The following values of density, lattice parameter b and mean nearest-neighbour distance for 12 crystals of space group Fmm2 are calculated, not measured. The calculations used HSE06 as implemented in the unnamed code.

```json
[
  {"crystal": "AlB3As2P2", "density (g/cm³)": 3.848, "b (Å)": 6.959, "mean nearest-neighbour distance (Å)": 2.0607},
  {"crystal": "MgAg2GeSe2S2", "density (g/cm³)": 4.572, "b (Å)": 8.151, "mean nearest-neighbour distance (Å)": 2.3819},
  {"crystal": "ZnCu2SnSe2S2", "density (g/cm³)": 5.085, "b (Å)": 7.924, "mean nearest-neighbour distance (Å)": 2.3741},
  {"crystal": "ZnAg2GeSe2S2", "density (g/cm³)": 5.107, "b (Å)": 7.920, "mean nearest-neighbour distance (Å)": 2.3725},
  {"crystal": "CdCu2SnSe2S2", "density (g/cm³)": 5.208, "b (Å)": 8.140, "mean nearest-neighbour distance (Å)": 2.4092},
  {"crystal": "Si3Ge4SnC8", "density (g/cm³)": 5.243, "b (Å)": 6.424, "mean nearest-neighbour distance (Å)": 1.9391},
  {"crystal": "Pb2Se3S", "density (g/cm³)": 7.195, "b (Å)": 9.010, "mean nearest-neighbour distance (Å)": 2.5799},
  {"crystal": "V3WSi2", "density (g/cm³)": 8.163, "b (Å)": 8.095, "mean nearest-neighbour distance (Å)": 2.4669},
  {"crystal": "Nb4CN3", "density (g/cm³)": 8.181, "b (Å)": 5.922, "mean nearest-neighbour distance (Å)": 2.2114},
  {"crystal": "ZrHfTa2Si2", "density (g/cm³)": 11.052, "b (Å)": 9.119, "mean nearest-neighbour distance (Å)": 2.6631},
  {"crystal": "HfTa3Si2", "density (g/cm³)": 13.007, "b (Å)": 8.892, "mean nearest-neighbour distance (Å)": 2.6226},
  {"crystal": "Ta3WSi2", "density (g/cm³)": 13.918, "b (Å)": 8.597, "mean nearest-neighbour distance (Å)": 2.5743}
]
```

On the whole, the lattice parameter b tends to be larger where the mean nearest-neighbour distance is larger. V3WSi2 does not follow this pattern: its mean nearest-neighbour distance is larger than that of MgAg2GeSe2S2 (2.4669 Å against 2.3819 Å), yet its lattice parameter b is smaller (8.095 Å against 8.151 Å).

It should be borne in mind that such calculations do not establish whether all of these crystals can be made. Some are only on paper.